Computed band gap, density and density of states near the Fermi level of crystals that contain cadmium

The table below lists the band gap, density and density of states near the Fermi level of 6 crystals that contain cadmium, calculated with PBE+D3 in VASP.

```
crystal     structure  band gap (eV)  density (g/cm³)  DOS within 0.2 eV of the Fermi level (states/eV per atom)
CaCdPb          P-62m            0.0            7.171                                                      0.218
Ca4Li2CdHg       R-3m            0.0            3.675                                                      0.943
CdCu             P4mm            0.0            9.250                                                      0.285
Ca4Li2CdAg       R-3m            0.0            2.956                                                      0.921
Ca4Li2ZnCd       R-3m            0.0            2.699                                                      0.971
Sr3Cd           Fm-3m            0.0            3.861                                                      0.933
```

On the whole, the density falls as the density of states near the Fermi level rises: where the density of states near the Fermi level is higher, the density is mostly lower. Not every pair fits. Take Ca4Li2CdHg (density of states near the Fermi level 0.943 states/eV per atom, density 3.675 g/cm³) and Ca4Li2CdAg (density of states near the Fermi level 0.921 states/eV per atom, density 2.956 g/cm³): Ca4Li2CdHg has the higher density of states near the Fermi level, yet its density is higher. If you split the table into the 3 crystals that contain lithium and the rest, the mean density is 3.110 g/cm³ for the first group and 6.761 g/cm³ for the second. Of all crystals in the table, CdCu has the highest density (9.250 g/cm³), and Ca4Li2ZnCd has the lowest density (2.699 g/cm³).

Keep in mind that these results do not show whether every crystal here can actually be made, and some are known only from calculations.